A comparison of substitution energy and density of states near the Fermi level for point defects in crystals that contain titanium

For this report, the substitution energy and density of states near the Fermi level of 11 point defects in crystals that contain titanium were calculated with r2SCAN using the unnamed code, and the results are collected in the following table.

```
crystal     crystal structure                                                               defect  substitution energy (eV)  DOS within 0.4 eV of the Fermi level (states/eV per atom)
TiAg                   P4/nmm                                           Ta-doped, cell of 32 atoms                      0.53                                                        0.6
TiN                    I4/mmm  F-doped, +0.75% biaxial strain in the (001) plane, cell of 32 atoms                     -0.46                                                        0.4
TiAl4Mo                  Amm2                                           Zn-doped, cell of 36 atoms                      0.30                                                        0.5
TiAl                     C2/m                                           Mg-doped, cell of 36 atoms                      1.01                                                        0.6
TiAl6W                 P4/mmm                                            V-doped, cell of 32 atoms                     -0.73                                                        0.3
Ti4C3N                  Pm-3m                                            O-doped, cell of 32 atoms                     -2.03                                                        0.2
HfTi3Si3Ge                 Pm                                           Mo-doped, cell of 32 atoms                      1.35                                                        0.4
ZrHfTi2N4                C2/m                                            V-doped, cell of 32 atoms                      1.60                                                        0.4
NaTiO2                    R3m                                           Zr-doped, cell of 28 atoms                     -0.12                                                        0.4
Ti3SiC2              P6_3/mmc                                            N-doped, cell of 48 atoms                     -1.91                                                        0.3
TiCoSi                  P-62m                                           Fe-doped, cell of 27 atoms                      0.52                                                        0.6
```

Of all the crystals in the table, V-doped ZrHfTi2N4 has the highest substitution energy at 1.60 eV, while O-doped Ti4C3N has the lowest substitution energy at -2.03 eV. In most cases, the crystals with a higher density of states near the Fermi level are also the ones whose substitution energy is higher, so the two properties tend to rise together. When Fe-doped TiCoSi and V-doped ZrHfTi2N4 are compared, the tendency is reversed: Fe-doped TiCoSi has the higher density of states near the Fermi level, 0.6 states/eV per atom against 0.4 states/eV per atom, yet its substitution energy is lower, 0.52 eV against 1.60 eV. Only neutral defects are considered, and their energies are relative to the pure elements with which atoms are exchanged.